### Crystals that contain oxygen and their calculated band gaps

Unnamed-code calculations at the r2SCAN+D4 level were carried out for 10 crystals that contain oxygen, and the resulting band gaps are tabulated below. No calculation is required for the mean atomic mass, which is determined by the formula.

```
crystal              band gap (eV)  mean atomic mass (u)
SnO (Pmn2_1)                   1.7                    67
In2O3 (corundum)               1.8                    56
PbZrO3 (Pm-3m)                 2.9                    69
PbZrO3 (Amm2)                  3.1                    69
SrO2 (I4/mmm)                  3.5                    40
MgO (CsCl type)                3.6                    20
As2O3 (P2_1/c)                 3.9                    40
K2CO3 (C2/c)                   4.7                    23
BaSiO3 (P2_12_12_1)            5.4                    43
BeO (wurtzite)                 8.6                    13
```

Among the crystals listed, BeO has the largest band gap, at 8.6 eV, and SnO the smallest, at 1.7 eV. Where the mean atomic mass is higher, the band gap is, as a rule, smaller. An exception is formed by BaSiO3 and MgO: the mean atomic mass of BaSiO3 (43 u) is higher than that of MgO (20 u), yet its band gap (5.4 eV) is larger than that of MgO (3.6 eV).